### Comparing films that contain molybdenum by work function and density of states near the Fermi level

What follows is a set of 7 films that contain molybdenum, with the work function and density of states near the Fermi level of each worked out by calculation with PBEsol in GPAW. Before any of these values were calculated, the structures were relaxed using r2SCAN.

| crystal | crystal structure | film | work function (eV) | DOS within 0.2 eV of the Fermi level (states/eV per atom) |
|---|---|---|---|---|
| MoSiC2(11-20) | P3m1 | 9.3 Å | 4.629 | 0.38 |
| MoB2(11-20) | P6/mmm | 6.0 Å | 5.404 | 0.52 |
| TiMoC2(10-10) | R-3m | 5.3 Å | 4.202 | 0.56 |
| WMoC(100) | Pca2_1 | 9.0 Å | 4.375 | 0.60 |
| Ti3MoN2(010) | Imm2 | 4.2 Å | 3.336 | 0.99 |
| Ti2Mo3(100) | C2/m | 6.3 Å | 3.437 | 1.30 |
| V6Mo(11-20) | R-3 | 11.1 Å | 4.182 | 1.52 |

Where the work function is larger, the density of states near the Fermi level is usually lower. The trend is not without exceptions. The work function of V6Mo(11-20) is larger than that of Ti3MoN2(010), 4.182 eV compared with 3.336 eV, but the density of states near the Fermi level of V6Mo(11-20) is higher: 1.52 states/eV per atom against 0.99 states/eV per atom.

The 3 crystals that contain titanium have a mean work function of 3.658 eV, against 4.647 eV for the rest. A similar work function need not mean a similar density of states near the Fermi level. TiMoC2(10-10) and V6Mo(11-20) are all but level on work function, at 4.202 eV and 4.182 eV, but their density of states near the Fermi level comes to 0.56 states/eV per atom and 1.52 states/eV per atom respectively.